Maximum gap near the Fermi level and maximum atomic spin moment of point defects in crystals that contain aluminium

We worked through 6 point defects in crystals that contain aluminium in VASP, computing the maximum gap near the Fermi level and maximum atomic spin moment of each with AM05, and the results went into the table below. The geometries came from an earlier relaxation with PBEsol.

| crystal | crystal structure | defect | max. gap near the Fermi level (eV) | max. spin moment of an atom (μB) |
|---|---|---|---|---|
| LaAlO3 | R-3c | As-doped, cell of 40 atoms | 1.921 | 0.29 |
| ZnAl4CdO8 | Cm | Al vacancy (site 2 of 4), cell of 27 atoms | 2.069 | 0.34 |
| Al2CdS4 | I-4 | Au-doped, cell of 35 atoms | 2.079 | 0.27 |
| AlN | zinc blende | C-doped, cell of 54 atoms | 2.391 | 0.28 |
| AlGaO3 | Cm | Cd-doped, cell of 30 atoms | 2.944 | 0.19 |
| TaNbAl2O8 | Cm | Cd-doped, cell of 36 atoms | 3.092 | 0.27 |

The largest maximum atomic spin moment in the table belonged to the Al vacancy in ZnAl4CdO8 (0.34 μB), and the smallest maximum atomic spin moment belonged to Cd-doped AlGaO3 (0.19 μB). We saw maximum gap near the Fermi level run against maximum atomic spin moment in the main, so that a larger maximum atomic spin moment usually went with a smaller maximum gap near the Fermi level. One exception was the Al vacancy in ZnAl4CdO8 against As-doped LaAlO3. The Al vacancy in ZnAl4CdO8 had the larger maximum atomic spin moment (0.34 μB against 0.29 μB), yet its maximum gap near the Fermi level was larger, 2.069 eV against 1.921 eV.